I calculated the Drude plasma energy, product of resistivity and mean free path, mean nearest-neighbour distance and density of 8 crystals of two elements with r2SCAN in the unnamed code. The results are in the table.

| crystal | structure | Drude plasma energy (eV) | resistivity × mean free path (×10⁻¹⁶ Ω m²) | mean nearest-neighbour distance (Å) | density (g/cm³) |
|---|---|---|---|---|---|
| AlAg | I4_1/amd | 8.08 | 8.64 | 2.8297 | 6.79 |
| Pt3Si2 | P-3m1 | 7.34 | 9.03 | 2.4572 | 13.30 |
| PtRu5 | P-6m2 | 7.29 | 5.56 | 2.6230 | 14.03 |
| NiCu2 | Cmcm | 5.12 | 10.64 | 2.4682 | 9.30 |
| TiAl | P-6m2 | 4.39 | 10.03 | 2.8053 | 3.74 |
| CaSi2 | CdI2 type | 2.96 | 39.38 | 2.6065 | 2.49 |
| TiGe | Cmcm | 2.81 | 21.61 | 2.5603 | 6.26 |
| Hf2Ni | I4/mcm | 1.99 | 31.25 | 2.6823 | 12.98 |

There is a tendency for the Drude plasma energy to be lower in crystals whose product of resistivity and mean free path is larger. Compare AlAg with PtRu5: product of resistivity and mean free path 8.64 ×10⁻¹⁶ Ω m² against 5.56 ×10⁻¹⁶ Ω m², Drude plasma energy 8.08 eV against 7.29 eV. The product of resistivity and mean free path of AlAg is larger, and still its Drude plasma energy is higher. Of the crystals in the table, AlAg has the highest Drude plasma energy, 8.08 eV, and Hf2Ni the lowest Drude plasma energy, 1.99 eV.